## Density and mean nearest-neighbour distance, calculated for crystals of space group Pa-3

This brief covers 17 crystals of space group Pa-3. Their density and mean nearest-neighbour distance were calculated with PBEsol, run in Quantum ESPRESSO 7.5. Mean atomic masses are taken from the formulae, not from the calculations.

<table>
<tr><th>crystal</th><th>density (g/cm³)</th><th>mean atomic mass (u)</th><th>mean nearest-neighbour distance (Å)</th></tr>
<tr><td>NiN2O6</td><td>3.053</td><td>20.3</td><td>1.344</td></tr>
<tr><td>SiP2</td><td>3.246</td><td>30.0</td><td>2.237</td></tr>
<tr><td>MgO2</td><td>3.292</td><td>18.8</td><td>1.687</td></tr>
<tr><td>VS2</td><td>4.025</td><td>38.4</td><td>2.370</td></tr>
<tr><td>GaP</td><td>4.560</td><td>50.3</td><td>2.325</td></tr>
<tr><td>CdS2</td><td>4.711</td><td>58.8</td><td>2.282</td></tr>
<tr><td>SiAs2</td><td>5.385</td><td>59.3</td><td>2.458</td></tr>
<tr><td>PdS2</td><td>5.641</td><td>56.8</td><td>2.194</td></tr>
<tr><td>CuSe2</td><td>6.684</td><td>73.8</td><td>2.415</td></tr>
<tr><td>NiAs2</td><td>7.404</td><td>69.5</td><td>2.373</td></tr>
<tr><td>PdSe2</td><td>7.530</td><td>88.1</td><td>2.487</td></tr>
<tr><td>FeSe2</td><td>7.728</td><td>71.3</td><td>2.356</td></tr>
<tr><td>PdAs2</td><td>7.893</td><td>85.4</td><td>2.460</td></tr>
<tr><td>RuTe2</td><td>9.031</td><td>118.8</td><td>2.647</td></tr>
<tr><td>IrS2</td><td>9.329</td><td>85.4</td><td>2.341</td></tr>
<tr><td>ReTe2</td><td>10.693</td><td>147.1</td><td>2.677</td></tr>
<tr><td>PtBi2</td><td>13.370</td><td>204.3</td><td>2.780</td></tr>
</table>

As a tendency, a higher density goes with a higher mean atomic mass. For PdAs2 and PdSe2 the order is different: PdAs2 has the higher density (7.893 g/cm³ versus 7.530 g/cm³), while its mean atomic mass (85.4 u) is lower than that of PdSe2 (88.1 u). Although the atoms of PdSe2 are heavier, each occupies 19.432 Å³, against 17.972 Å³ in PdAs2. Since density is mean atomic mass divided by volume per atom, that makes PdSe2 the less dense. PtBi2 has the highest density (13.370 g/cm³), while NiN2O6 has the lowest density (3.053 g/cm³).